Table of longitudinal speed of sound, formation energy and Debye temperature for crystals of space group P1

Calculations with MACE-MPA-0 in MACE 0.3.16 give the longitudinal speed of sound, formation energy and Debye temperature of the 13 crystals of space group P1 shown in the table.

| crystal | longitudinal speed of sound (km/s) | formation energy (eV/atom) | elastic Debye temperature (K) |
|---|---|---|---|
| GaBiSb2Se6 | 2.02 | -0.31 | 111 |
| HfSnSe2S2 | 3.39 | -0.76 | 200 |
| ZrHf2Sn3N8 | 3.86 | -0.58 | 237 |
| In4AsPO10 | 5.04 | -1.78 | 385 |
| MgZn3Cd2O6 | 5.18 | -1.60 | 331 |
| Al2Ga4As5P | 5.27 | -0.41 | 329 |
| Mg3ZnCd2O6 | 5.43 | -2.00 | 364 |
| KNa7B4O10 | 5.50 | -2.20 | 423 |
| Mg2Zn5CdO8 | 5.73 | -1.81 | 383 |
| Li2In2SiGe3O12 | 5.73 | -2.06 | 448 |
| Li2Sc2SiGe3O12 | 6.59 | -2.56 | 495 |
| TaSbO5 | 6.74 | -2.22 | 490 |
| Sc3AlGa4O12 | 6.94 | -2.74 | 525 |

The Debye temperature broadly runs against the formation energy: crystals whose formation energy is higher mostly have a lower Debye temperature. Although the formation energy of In4AsPO10 is higher than that of Mg3ZnCd2O6 (-1.78 eV/atom against -2.00 eV/atom), its Debye temperature is higher (385 K against 364 K). The highest Debye temperature, 525 K, belongs to Sc3AlGa4O12, the lowest, 111 K, to GaBiSb2Se6. For the 9 crystals that contain oxygen, the mean Debye temperature is 427 K, against 219 K for the others.